## Crystals of space group P6_3/mmc that contain tin: volume per atom and density

The table below lists volume per atom and density for 9 crystals of space group P6_3/mmc that contain tin, all calculated with WC in SIESTA.

<table>
<tr><th>crystal</th><th>volume per atom (Å³)</th><th>density (g/cm³)</th></tr>
<tr><td>SnO2</td><td>29.9</td><td>2.786</td></tr>
<tr><td>Na2MgSn</td><td>27.7</td><td>2.837</td></tr>
<tr><td>InSn2N</td><td>20.8</td><td>7.303</td></tr>
<tr><td>GaSn2N</td><td>19.1</td><td>6.978</td></tr>
<tr><td>AlSn2N</td><td>18.7</td><td>6.172</td></tr>
<tr><td>Ag3Sn</td><td>18.6</td><td>9.856</td></tr>
<tr><td>ZrNi2Sn</td><td>15.6</td><td>8.721</td></tr>
<tr><td>Ti2SnC</td><td>14.7</td><td>6.394</td></tr>
<tr><td>Cu3Sn</td><td>13.9</td><td>9.231</td></tr>
</table>

Of all entries, SnO2 shows the largest volume per atom, 29.9 Å³, and Cu3Sn the smallest, 13.9 Å³. Crystals with a larger volume per atom mostly have a lower density, though not in every case. An exception shows up with InSn2N, whose volume per atom of 20.8 Å³ is larger than that of AlSn2N (18.7 Å³). Its density, 7.303 g/cm³, is nonetheless higher than the 6.172 g/cm³ of AlSn2N. It may look odd that InSn2N is denser than AlSn2N when its volume per atom is larger. The explanation is the heavier atoms of InSn2N, 92 u on average against 70 u, and density is just that mass divided by the volume per atom. Ag3Sn and Ti2SnC break the pattern as well. The volume per atom of Ag3Sn is larger, at 18.6 Å³ compared with 14.7 Å³, but its density (9.856 g/cm³) is higher than that of Ti2SnC (6.394 g/cm³). The reason Ag3Sn is denser than Ti2SnC despite its larger volume per atom is the mean atomic mass, 111 u for Ag3Sn against 57 u for Ti2SnC. Since density is that mass divided by the volume per atom, this difference outweighs the larger volume. With volume per atom values of 18.7 Å³ and 18.6 Å³, AlSn2N and Ag3Sn are nearly matched, whereas their density comes out at 6.172 g/cm³ and 9.856 g/cm³. In the series AlSn2N 18.7 Å³, GaSn2N 19.1 Å³, InSn2N 20.8 Å³, each step down the group increases the volume per atom.